For each of 12 antimony-doped crystals that contain germanium, the table gives the substitution energy and distance to the site's neighbours, computed with PET-OMAD-S using the UPET code.

| crystal | crystal structure | defect | substitution energy (eV) | mean distance to neighbours (Å) |
|---|---|---|---|---|
| Ge3Sn3N8 | Imm2 | Sb-doped, cell of 28 atoms | 1.3 | 2.0852 |
| Ge3C | P-3m1 | Sb-doped, cell of 32 atoms | 1.2 | 2.5300 |
| Ge6SnC | P3m1 | Sb-doped, cell of 32 atoms | 1.0 | 2.3390 |
| Si5Ge4Sn | Imm2 | Sb-doped, cell of 50 atoms | 0.7 | 2.6336 |
| PdPtSiGe | P2_1/m | Sb-doped, cell of 32 atoms | 0.7 | 2.7647 |
| YAl2Ge2 | P-3m1 | Sb-doped, cell of 30 atoms | 0.7 | 2.7119 |
| SiGe3 | P6_3mc | Sb-doped, cell of 32 atoms | 0.7 | 2.6261 |
| Au6GeSn | Pmm2 | Sb-doped, cell of 32 atoms | 0.5 | 2.9606 |
| CaAu2Ge2 | I4/mmm | Sb-doped, cell of 25 atoms | 0.2 | 2.7829 |
| Ge4SnC | P3m1 | Sb-doped, cell of 24 atoms | 0.2 | 2.6016 |
| GeSe2 | – | Sb-doped, sheet, cell of 36 atoms | 0.1 | 2.6714 |
| GeSn | wurtzite | Sb-doped, cell of 36 atoms | 0.1 | 2.8372 |

The substitution energy and the distance to the site's neighbours pull in opposite directions for most of these crystals, a higher substitution energy generally coming with a smaller distance to the site's neighbours. The comparison of Sb-doped PdPtSiGe with Sb-doped Ge4SnC goes against the trend. With 0.7 eV to 0.2 eV, Sb-doped PdPtSiGe has the higher substitution energy, but with 2.7647 Å to 2.6016 Å, its distance to the site's neighbours is the larger of the two. For distance to the site's neighbours, Sb-doped Au6GeSn sits at the upper end of the table with 2.9606 Å and Sb-doped Ge3Sn3N8 at the lower end with 2.0852 Å.

Energies are quoted for neutral defects, with the pure elements serving as the source and sink of atoms.